# Results for crystals of three elements, bulk modulus and longitudinal speed of sound

Below, the bulk modulus and longitudinal speed of sound of 11 crystals of three elements are shown. These values were obtained from PET-MAD-S 1.6 calculations in UPET.

| crystal | structure | bulk modulus (GPa) | longitudinal speed of sound (km/s) |
|---|---|---|---|
| Ta3MoC4 | Pm-3m | 272.30 | 6.0 |
| Li2Ag3Au3 | P-3m1 | 84.24 | 3.1 |
| ZrCuN2 | P3m1 | 204.25 | 6.8 |
| GeSn6Pb9 | R3m | 36.32 | 2.8 |
| ZnCd3Te4 | Pm | 39.76 | 3.2 |
| GaInSe2 | R3m | 28.06 | 3.0 |
| CsK3Se6 | Cm | 15.57 | 2.8 |
| Ca4AlBi | P4mm | 29.29 | 3.9 |
| Si4SnC | Imm2 | 100.32 | 7.0 |
| Cu12Sn3Sb | Fmm2 | 108.02 | 4.1 |
| Ta3Al2C5 | C2/m | 276.62 | 7.2 |

- The crystals that contain carbon number 3. A mean longitudinal speed of sound of 6.7 km/s is found for them, against 3.7 km/s for the rest.
- Crystals with a higher bulk modulus mostly have a higher longitudinal speed of sound as well. This is a tendency, not a strict rule.
- Against this tendency, the longitudinal speed of sound of Ta3MoC4 (6.0 km/s) is lower than that of Si4SnC (7.0 km/s), although Ta3MoC4 has a higher bulk modulus (272.30 GPa against 100.32 GPa).
- Li2Ag3Au3 and Ca4AlBi also go against the tendency. Li2Ag3Au3 has the higher bulk modulus (84.24 GPa against 29.29 GPa). Yet its longitudinal speed of sound is lower than that of Ca4AlBi: 3.1 km/s against 3.9 km/s.